A look at volume per atom, formation energy and minimum direct gap in crystals of two elements

Here are 7 crystals of two elements, with their volume per atom, formation energy and minimum direct gap as calculated with rSCAN using VASP.

```
crystal    structure  volume per atom (Å³)  formation energy (eV/atom)  minimum direct gap (eV)
GaSb     zinc blende                 28.86                     -0.2354                    0.359
ZnTe     zinc blende                 28.65                     -0.5604                    1.748
ZnSe     zinc blende                 22.73                     -0.8445                    1.843
CdO2            Pa-3                 12.56                     -0.7007                    1.915
AlSb     zinc blende                 29.54                     -0.2738                    1.953
Li3As       P6_3/mmc                 15.98                     -0.8272                    2.288
SiO2          rutile                  7.76                     -2.9359                    6.483
```

- Looking at volume per atom alone, AlSb leads with 29.54 Å³, and SiO2 trails with 7.76 Å³.
- Where the volume per atom is larger, the formation energy is mostly higher too.
- The tendency has exceptions, among them ZnSe and CdO2. Although the volume per atom of ZnSe is larger, at 22.73 Å³ against 12.56 Å³, its formation energy is lower: -0.8445 eV/atom against -0.7007 eV/atom.